**Calculated density, bulk modulus, maximum zone-centre phonon frequency without LO shift and shear modulus of crystals that contain sulfur**

This table gathers density, bulk modulus, maximum zone-centre phonon frequency without LO shift and shear modulus for 14 crystals that contain sulfur. All of them came from PET-OMat-S calculations run in UPET.

```
crystal,density (g/cm³),bulk modulus (GPa),"max. phonon at Γ, no LO shift (cm⁻¹)",shear modulus (GPa)
NaY2ScS4 (C2/m),3.8,73,284.4,44.45
Al2Cu2SeS3 (C2),3.8,77,419.9,33.62
MnCdS2 (Cm),4.0,56,289.4,15.77
Cr4GeS8 (F-43m),4.2,85,485.1,52.15
GaCuTeS (Pm),4.5,21,316.0,7.14
Zn5CdSe2S4 (P3m1),4.5,61,322.6,27.53
TaVS8 (P422),4.5,66,389.3,54.04
Zn5HgS6 (Pm),4.7,65,325.6,29.81
ZnCd2SeS2 (P3m1),4.7,52,300.6,19.73
In2Cu2SeS3 (C2),4.9,61,292.1,23.87
MgAu2SiS4 (Pmn2_1),5.1,12,496.5,8.10
Zn6Te3Se2S (P3m1),5.1,49,292.9,23.71
NaBiSeS (R3m),5.5,38,217.8,22.26
Pb4SeS3 (Pm-3m),7.5,48,98.3,24.87
```

The density and the bulk modulus tended to move in opposite directions in this table. Not every pair followed this tendency. In2Cu2SeS3 had the higher density (4.9 g/cm³ against 4.5 g/cm³ for GaCuTeS), yet its bulk modulus was higher: 61 GPa against 21 GPa.

Calculations of this kind did not show whether all of these crystals could actually be made, and some of them existed only on paper.